The table lists the minimum direct gap and effective electron mass of 7 crystals of three elements, calculated with r2SCAN+rVV10 in VASP 6.6.1. rVV10 provides the relaxed crystal structures that these calculations start from. We take the mean atomic mass from the chemical formula. No calculation is needed for it.

| crystal | structure | mean atomic mass (u) | minimum direct gap (eV) | electron mass (mₑ) |
|---|---|---|---|---|
| In2SiS3 | P-1 | 59 | 1.991 | 0.4 |
| HfIn2Se3 | P2_1/m | 108 | 0.390 | 0.5 |
| SrSnO2 | Cmc2_1 | 60 | 1.211 | 0.4 |
| WMo3S12 | Pm | 54 | 1.138 | 2.3 |
| ZrSn3S8 | P-3m1 | 59 | 1.759 | 0.6 |
| WMo3O12 | Pm | 41 | 2.659 | 1.0 |
| AlB3N4 | Amm2 | 14 | 3.224 | 0.9 |

Crystals with a larger effective electron mass mostly have a lower mean atomic mass. The tendency does not hold for WMo3S12 and AlB3N4. Although WMo3S12 has a larger effective electron mass (2.3 mₑ against 0.9 mₑ), its mean atomic mass is higher than that of AlB3N4 (54 u against 14 u).